Crystals of space group P4/nmm that contain bismuth: calculated band gaps

For 6 crystals of space group P4/nmm that contain bismuth, the band gaps were calculated with LDA, using GPAW 26.7.0. The results are given in the table below. The structures entering these calculations were taken from an earlier relaxation with PBEsol. The mean atomic mass follows from the chemical formula alone and is not a result of the calculations.

```
crystal,mean atomic mass (u),band gap (eV)
KTiBiO4,51,2.123
CuBiSeO,92,0.237
KMnBi,101,0.503
BaMgBiCl,102,0.000
CuBiTeO,104,0.000
InBi,162,0.000
```

The mean atomic mass broadly runs against the band gap: where the band gap is larger, the mean atomic mass is mostly lower. An exception is found in KMnBi and CuBiSeO: although the band gap of KMnBi is larger (0.503 eV against 0.237 eV), its mean atomic mass is higher than that of CuBiSeO (101 u against 92 u).